Crystals that contain arsenic, calculated shear modulus, elastic constant C44 and elastic constant C33

For 13 crystals that contain arsenic, shear modulus, elastic constant C44 and elastic constant C33 were calculated with r2SCAN using VASP 6.6.1. The results are tabulated below. Mean atomic masses follow from the chemical formulas and are not results of the calculations.

| crystal | shear modulus (GPa) | mean atomic mass (u) | C44 (GPa) | C33 (GPa) |
|---|---|---|---|---|
| In2AgAsSe2 (I-4m2) | 17.4 | 95.1 | 21.4 | 68 |
| In2CuAsSe2 (I-4m2) | 24.5 | 87.7 | 33.3 | 77 |
| AlGaIn2As4 (P-4m2) | 36.5 | 78.3 | 47.0 | 100 |
| GaIn2AsP2 (I-4m2) | 37.3 | 72.7 | 45.9 | 107 |
| GaAlAs2 (R3m) | 45.9 | 61.6 | 40.5 | 153 |
| Al2GaAs3 (I-4m2) | 46.2 | 58.1 | 61.2 | 117 |
| Be2SiSnAs4 (I-4) | 53.2 | 58.1 | 64.5 | 127 |
| NbPbAsO6 (P312) | 45.1 | 52.3 | 43.1 | 117 |
| PbAs2O6 (P-31m) | 62.7 | 50.3 | 47.0 | 159 |
| RbMg4As2P (P4/mmm) | 18.0 | 45.4 | 7.1 | 45 |
| CuAsN2 (I-42d) | 73.0 | 41.6 | 94.3 | 247 |
| SrAs2O6 (P-31m) | 66.8 | 37.1 | 50.8 | 160 |
| B2AsP (P-4m2) | 154.3 | 31.9 | 175.2 | 325 |

- Where the elastic constant C44 is higher, the shear modulus is mostly higher as well.
- The trend does not hold for AlGaIn2As4 and GaAlAs2. With 47.0 GPa against 40.5 GPa, the elastic constant C44 of AlGaIn2As4 is higher, while its shear modulus, 36.5 GPa against 45.9 GPa, is lower.
- The elastic constant C44 is higher for Al2GaAs3 (61.2 GPa) than for PbAs2O6 (47.0 GPa), but the shear modulus is lower for Al2GaAs3 (46.2 GPa) than for PbAs2O6 (62.7 GPa), so this pair is another exception.
- Of the crystals listed, B2AsP has the highest elastic constant C44 (175.2 GPa) and RbMg4As2P the lowest elastic constant C44 (7.1 GPa).